This table covers 7 crystals of space group Pm-3m. Its columns show the volume per atom and elastic constant C12. Each value is the result of a calculation with PET-OMAD-S, done in UPET.

\begin{tabular}{lrr}
\hline
crystal & volume per atom (Å³) & C12 (GPa) \\
\hline
In & 27.40 & 18.74 \\
Ca3BiN & 22.73 & 26.06 \\
Se & 21.60 & 60.69 \\
Sc3InN4 & 11.53 & 113.70 \\
CdNi3C & 11.03 & 124.22 \\
Sc3GaN4 & 10.80 & 100.75 \\
Sc3AlN4 & 10.55 & 112.20 \\
\hline
\end{tabular}

CdNi3C has the highest elastic constant C12 in the table, at 124.22 GPa. In has the lowest, at 18.74 GPa. Crystals with a higher elastic constant C12 mostly have a smaller volume per atom. The rule is not strict, though. The tendency does not hold for Sc3InN4 and Sc3GaN4. With 113.70 GPa against 100.75 GPa, Sc3InN4 has the higher elastic constant C12, but with 11.53 Å³ against 10.80 Å³, its volume per atom is larger.